# Cobalt vacancies in crystals that contain silicon: density of states near the Fermi level, outward shift of the neighbours and maximum shift of a host atom

This brief covers 9 cobalt vacancies in crystals that contain silicon. For each, it gives density of states near the Fermi level, outward shift of the neighbours and maximum shift of a host atom. The values come from PBEsol calculations run in VASP 6.6.1.

| crystal | crystal structure | defect | DOS within 0.4 eV of the Fermi level (states/eV per atom) | mean outward shift of neighbours (Å) | max. shift of a host atom (Å) |
|---|---|---|---|---|---|
| HfCoNiSi2 | I-4m2 | Co vacancy, cell of 24 atoms | 0.58 | -0.185 | 0.186 |
| Co3NiSi8 | Pmmm | Co vacancy (site 1 of 2), cell of 23 atoms | 0.25 | -0.068 | 0.107 |
| ZrCo2Si2 | I4/mmm | Co vacancy, cell of 24 atoms | 0.58 | -0.251 | 0.253 |
| CoSi2 | fluorite | Co vacancy, cell of 23 atoms | 0.34 | -0.023 | 0.023 |
| Co3Si2 | P-6m2 | Co vacancy (next to 5 Co and 6 Si), cell of 29 atoms | 1.00 | -0.031 | 0.143 |
| Ta2CoNiSi2 | R3m | Co vacancy, cell of 23 atoms | 0.30 | -0.135 | 0.412 |
| CoNi2Si6 | Immm | Co vacancy, cell of 35 atoms | 0.24 | -0.100 | 0.125 |
| V2CoNiSi2 | P-4m2 | Co vacancy, cell of 23 atoms | 0.86 | -0.133 | 0.281 |
| TiCoSi | P-62m | Co vacancy, cell of 26 atoms | 0.71 | 0.001 | 0.110 |

The trend is negative. A larger maximum shift of a host atom usually comes with a smaller outward shift of the neighbours. The trend fails for the Co vacancy in Ta2CoNiSi2 and the Co vacancy in ZrCo2Si2. By maximum shift of a host atom, the Co vacancy in Ta2CoNiSi2 is ahead: 0.412 Å against 0.253 Å. By outward shift of the neighbours, the result is larger for the Co vacancy in Ta2CoNiSi2: -0.135 Å against -0.251 Å. The Co vacancy in Ta2CoNiSi2 has the largest maximum shift of a host atom in the table: 0.412 Å. The Co vacancy in CoSi2 has the smallest: 0.023 Å.